### Calculated outward shift of the neighbours, maximum shift of a host atom and gap between filled and empty levels of selenium vacancies

The table below lists the outward shift of the neighbours, maximum shift of a host atom and gap between filled and empty levels of 10 selenium vacancies, as calculated with PBE+D3(BJ) in VASP.

```
crystal      crystal structure                                                                                defect  mean outward shift of neighbours (Å)  max. shift of a host atom (Å)  gap between filled and empty levels (eV)
GaInSe2                  P-6m2                                           Se vacancy (next to 3 In), cell of 31 atoms                                -0.278                           0.28                                      0.34
HfSe2                CdI2 type                Se vacancy, −0.5% biaxial strain in the (0001) plane, cell of 26 atoms                                 0.300                           0.30                                      0.00
InSe                     P-6m2                                            Se vacancy (site 1 of 2), cell of 31 atoms                                -0.281                           0.28                                      0.36
Sb2Se3                    Pnma                                            Se vacancy (3-fold site), cell of 39 atoms                                -0.226                           0.64                                      0.65
Mo2TeSe3                  P3m1  Se vacancy (site 3 of 3), −1.5% biaxial strain in the (0001) plane, cell of 23 atoms                                -0.061                           0.08                                      0.18
W2Se3S                   P-3m1                                            Se vacancy (site 1 of 3), cell of 35 atoms                                -0.080                           0.09                                      0.76
Bi6TeSe5                  P3m1                                            Se vacancy (site 5 of 5), cell of 35 atoms                                -0.133                           0.14                                      0.02
Sb2Te2Se                   R3m                                                          Se vacancy, cell of 34 atoms                                -0.099                           0.11                                      0.06
WSeS                     P-6m2                                                          Se vacancy, cell of 23 atoms                                -0.077                           0.10                                      0.69
Al3Ga5Se6S2               P3m1                                            Se vacancy (site 6 of 6), cell of 47 atoms                                -0.379                           0.38                                      0.59
```

No tendency linking the gap between filled and empty levels to the outward shift of the neighbours could be identified from these data. A mean gap between filled and empty levels of 0.68 eV is obtained for the 3 crystals that contain sulfur, compared with 0.23 eV for the others. The smallest gap between filled and empty levels was calculated for the Se vacancy in HfSe2, 0.00 eV, whereas the Se vacancy in W2Se3S reaches the largest gap between filled and empty levels in the set, 0.76 eV.